## Electron affinity and band gap of films with (11-20) faces that contain selenium

Calculations with HSEsol, run in VASP 6.6.1, gave the electron affinity and band gap of 12 films with (11-20) faces that contain selenium, which are listed in the table. The geometries came from an earlier relaxation with PBEsol.

\begin{tabular}{lrrrr}
\hline
crystal & crystal structure & film & electron affinity (eV) & band gap (eV) \\
\hline
ScTlSe2(11-20) & R-3m & 7.8 Å & 3.345 & 1.815 \\
ScInSeS(11-20) & – & 7 Å, Se at the surface & 3.407 & 1.693 \\
SnPbSeS(11-20) & R3m & 8.4 Å & 3.422 & 1.391 \\
Sn2TeSe(11-20) & R-3m & 8.7 Å & 3.897 & 0.900 \\
SnPbSe2(11-20) & R-3m & 4.3 Å & 3.349 & 1.736 \\
Cd2HgTe2Se(11-20) & P3m1 & 6.8 Å & 3.862 & 1.895 \\
Zn2SeS(11-20) & R3m & 7.8 Å & 3.306 & 3.271 \\
MgHgTeSe(11-20) & P3m1 & 6.7 Å & 3.954 & 2.304 \\
Zn2TeSe(11-20) & P3m1 & 6.2 Å & 3.273 & 2.950 \\
Hg2SeS(11-20) & P3m1 & 4.3 Å & 3.836 & 2.286 \\
ZnHgSeS(11-20) & P3m1 & 4.0 Å & 3.531 & 3.059 \\
Cd2HgSeS2(11-20) & P3m1 & 6.3 Å & 4.035 & 2.226 \\
\hline
\end{tabular}

The values did not reveal any clear link between the band gap and the electron affinity.